### Data set of elastic constant C44, elastic constant C33 and volume per atom for crystals that contain aluminium

For 14 crystals that contain aluminium, the table reports the elastic constant C44, elastic constant C33 and volume per atom. These are calculated values: the unnamed code was used with HSE06 throughout. Please keep in mind that the mean atomic mass follows from the formula alone and did not come out of the calculations.

| crystal | structure | C44 (GPa) | mean atomic mass (u) | C33 (GPa) | volume per atom (Å³) |
|---|---|---|---|---|---|
| Al4GaN5 | R-3m | 188.7 | 25 | 689.85 | 8.415 |
| AlIrO4 | I4_1md | 143.1 | 47 | 503.84 | 9.628 |
| AlGaAg2O4 | R-3m | 15.7 | 47 | 473.91 | 11.531 |
| Ta2Al3Co | R-3m | 125.8 | 84 | 374.82 | 14.481 |
| AlB2SbP2 | P3m1 | 72.2 | 39 | 273.58 | 16.655 |
| NbAl5Ir2 | I4/mmm | 105.8 | 77 | 267.97 | 14.840 |
| Al4Co2AgRu | I4/mmm | 112.7 | 54 | 265.83 | 12.744 |
| TiAl5Co | P4/mmm | 74.3 | 35 | 256.78 | 14.966 |
| TiAl10W | P312 | 87.5 | 42 | 237.68 | 15.608 |
| NbAl | P4/mmm | 113.3 | 60 | 232.55 | 16.552 |
| HfZn3Al3 | R-3m | 41.8 | 65 | 150.15 | 18.320 |
| TiAlAg2 | P4/mmm | 72.2 | 73 | 111.31 | 16.811 |
| LaAlGa | P-6m2 | 57.8 | 79 | 98.91 | 24.646 |
| CaAl2Te4 | P-42m | 1.6 | 86 | 39.35 | 36.932 |

The elastic constant C33 and the volume per atom tend to run in opposite directions here: a higher elastic constant C33 usually comes with a smaller volume per atom. Not every pair follows the trend. AlB2SbP2, whose elastic constant C33 is higher than that of TiAl5Co (273.58 GPa versus 256.78 GPa), has a volume per atom of 16.655 Å³, which is larger than the 14.966 Å³ found for TiAl5Co. The mean elastic constant C33 is 420.89 GPa for the 3 crystals that contain gallium and 246.71 GPa for all the others. The elastic constant C33 ranges from 39.35 GPa for CaAl2Te4 to 689.85 GPa for Al4GaN5.